Consider the following 8 crystals of four elements. Their effective electron mass and minimum direct gap were calculated using SIESTA 5.4.2 at the PW91 level, and the results are given in the table. It should be borne in mind that the atomic positions and cell shapes come from a prior relaxation with PBE. Unlike the other columns, the mean atomic mass needs no calculation beyond the formula itself.

\begin{tabular}{lrrrr}
\hline
crystal & structure & mean atomic mass (u) & electron mass (mₑ) & minimum direct gap (eV) \\
\hline
LaLu2AlO6 & Amm2 & 61.2 & 0.5 & 3.59 \\
Zr4BiSb3O14 & R-3m & 52.9 & 0.5 & 2.08 \\
AlInCdO4 & R3m & 45.5 & 0.2 & 1.05 \\
Sc5AlIn2N8 & P3m1 & 37.1 & 0.3 & 1.57 \\
TaNbAg2O6 & C2/c & 58.6 & 0.8 & 2.28 \\
Ca2TiSiO6 & P4/mmm & 25.2 & 1.0 & 2.28 \\
TaNbH2O6 & C2/c & 37.2 & 2.3 & 3.71 \\
SrHfAl2O6 & Imm2 & 41.6 & 1.2 & 4.05 \\
\hline
\end{tabular}

The minimum direct gap is largest for SrHfAl2O6 (4.05 eV) and smallest for AlInCdO4 (1.05 eV). Crystals with a larger effective electron mass tend, on the whole, to have a larger minimum direct gap as well. Compare TaNbAg2O6 with LaLu2AlO6: TaNbAg2O6 has the larger effective electron mass, 0.8 mₑ as against 0.5 mₑ, and yet its minimum direct gap (2.28 eV) is smaller than that of LaLu2AlO6 (3.59 eV).